### Indium-doped crystals, calculated distance to the site's neighbours, change in volume per atom and maximum gap near the Fermi level

Given below: distance to the site's neighbours, change in volume per atom and maximum gap near the Fermi level of 11 indium-doped crystals. All values were calculated with PBEsol, using VASP 6.6.1.

| crystal | crystal structure | defect | mean distance to neighbours (Å) | change in volume (%) | max. gap near the Fermi level (eV) |
|---|---|---|---|---|---|
| ZnCO3 | R-3c | In-doped, cell of 40 atoms | 2.294 | 3.936 | 2.655 |
| MgH2 | rutile | In-doped, cell of 48 atoms | 2.027 | 2.031 | 2.516 |
| CdH2O2 | Cm | In-doped, cell of 30 atoms | 2.219 | 1.227 | 1.456 |
| MgZnO2 | P4/mmm | In-doped, cell of 32 atoms | 2.202 | 4.011 | 1.173 |
| Al2CdSO3 | R-3m | In-doped, cell of 28 atoms | 2.230 | 0.737 | 1.052 |
| AlGaAsP | P3m1 | In-doped, cell of 32 atoms | 2.542 | 1.454 | 0.991 |
| ZnGeN2 | R-3m | In-doped, cell of 28 atoms | 2.253 | 3.433 | 0.575 |
| Li4Zn4As3P | P-43m | In-doped, cell of 24 atoms | 2.661 | 4.567 | 0.552 |
| Cd2SeS | P3m1 | In-doped, cell of 36 atoms | 2.581 | 0.986 | 0.510 |
| Zn3CdTe2Se2 | Pm | In-doped, cell of 32 atoms | 2.810 | 2.343 | 0.475 |
| ZnCd3Se4 | P-43m | In-doped, cell of 32 atoms | 2.649 | 2.597 | 0.460 |

Maximum gap near the Fermi level: maximum 2.655 eV (In-doped ZnCO3), minimum 0.460 eV (In-doped ZnCd3Se4). In most cases, the crystal with the larger maximum gap near the Fermi level has the smaller distance to the site's neighbours. This does not hold for In-doped ZnCO3 and In-doped MgZnO2. The maximum gap near the Fermi level of In-doped ZnCO3, 2.655 eV, exceeds the 1.173 eV of In-doped MgZnO2, but the distance to the site's neighbours of In-doped ZnCO3 is larger: 2.294 Å against 2.202 Å. Average maximum gap near the Fermi level of the 3 crystals that contain selenium: 0.482 eV. Of the others: 1.371 eV.